Calculations with PBEsol in VASP 6.6.1 give the formation energies of 11 crystals that contain cadmium, collected in the table below. The mean atomic mass is not a result of the calculations. It follows directly from the chemical formula.

| crystal | structure | formation energy (eV/atom) | mean atomic mass (u) |
|---|---|---|---|
| TaGaCd2Bi4 | Pmm2 | 0.47 | 163.9 |
| Cd4Bi2O | I4/mmm | -0.14 | 126.2 |
| KCd4As3 | R-3m | -0.21 | 89.2 |
| MgCdHg3Te5 | Imm2 | -0.32 | 137.6 |
| Cd4Hg4SeS7 | Pm | -0.39 | 97.2 |
| Li2CdSb | Heusler | -0.41 | 62.0 |
| Cd8Te3Se4S | R3m | -0.48 | 101.9 |
| Ga2CdSe4 | P-42m | -0.57 | 81.1 |
| CaCd2As2 | P-3m1 | -0.58 | 82.9 |
| Zn3CdO4 | P4/mmm | -1.24 | 46.6 |
| Zn3CdO4 | Imm2 | -1.28 | 46.6 |

Looking at formation energy alone, TaGaCd2Bi4 leads with 0.47 eV/atom, and Zn3CdO4 (Imm2) trails with -1.28 eV/atom. Where the formation energy is higher, the mean atomic mass is mostly higher too. KCd4As3 and Cd8Te3Se4S go against this tendency. KCd4As3 has the higher formation energy (-0.21 eV/atom against -0.48 eV/atom), yet its mean atomic mass is lower than that of Cd8Te3Se4S: 89.2 u compared with 101.9 u. Likewise, the formation energy of Li2CdSb is higher than that of CaCd2As2, -0.41 eV/atom compared with -0.58 eV/atom, and still its mean atomic mass is lower: 62.0 u for Li2CdSb, 82.9 u for CaCd2As2.